### A table of crystals that contain tellurium with their band gaps

We calculated the band gaps for 12 crystals that contain tellurium with vdW-DF-cx in SIESTA. The results are given in the table. We took the crystal structures as previously relaxed with PBE. Unlike the other columns, the mean atomic mass was not calculated but taken from the chemical formula.

```
crystal,structure,mean atomic mass (u),band gap (eV)
Li2Te,antifluorite,47.16,3.0
Na2Te,Pnma,57.86,1.7
Zn3TeSeS,P3m1,72.46,0.5
MgTe,P6_3mc,75.95,2.5
MgZn2Te3,P3m1,89.64,1.4
TaNbTeC,Imm2,103.37,0.0
Ge2Sb2Te5,Cm,114.09,0.0
RbKLa2Te4,C2/m,114.10,1.6
Ag2Te,P2_1/c,114.45,0.0
GeSn2Te3,P-3m1,115.47,0.2
IrTe2,Pa-3,149.14,0.0
Hg5Te3Se2,R3m,154.37,0.0
```

A useful comparison was that of RbKLa2Te4 with GeSn2Te3. Their mean atomic masses of 114.10 u and 115.47 u were almost equal, while their band gaps of 1.6 eV and 0.2 eV were not. The table showed a tendency for the band gap to be smaller in crystals whose mean atomic mass was higher. One exception was GeSn2Te3. Its mean atomic mass of 115.47 u was higher than the 103.37 u of TaNbTeC, but its band gap of 0.2 eV was larger than the 0.0 eV of TaNbTeC.